# Calculated minimum direct gaps of crystals that contain sulfur

Calculations with r2SCAN+rVV10 in VASP 6.6.1 provided the minimum direct gaps of 13 crystals that contain sulfur, which are presented in the following table. The geometries were taken from an earlier relaxation with PBE. It should be added that the mean atomic mass follows from the formula alone and is not an outcome of the calculations.

| crystal | mean atomic mass (u) | minimum direct gap (eV) |
|---|---|---|
| MgZn3S4 (Pm-3m) | 44 | 0.61 |
| ScInS3 (Cm) | 51 | 1.50 |
| Y4CdAs4S (R3m) | 80 | 1.70 |
| Cd2SeS (R3m) | 84 | 1.03 |
| WSnS4 (I-4) | 72 | 0.98 |
| TaSbS5 (Pm) | 66 | 0.67 |
| Cd3SeS2 (P3m1) | 80 | 1.05 |
| Zn3CdTe3S (Pmm2) | 90 | 0.97 |
| Zn4SeS3 (Cm) | 55 | 2.17 |
| Zr3HfS8 (P-43m) | 59 | 1.27 |
| AgGaS2 (I-42d) | 60 | 1.32 |
| Na2LiSc3S6 (P2/m) | 32 | 0.36 |
| SnSeS (Imma) | 77 | 0.64 |

No clear relation between minimum direct gap and mean atomic mass is apparent in this table. Zn4SeS3 shows the largest minimum direct gap in the set, 2.17 eV, while the smallest minimum direct gap, 0.36 eV, is found for Na2LiSc3S6.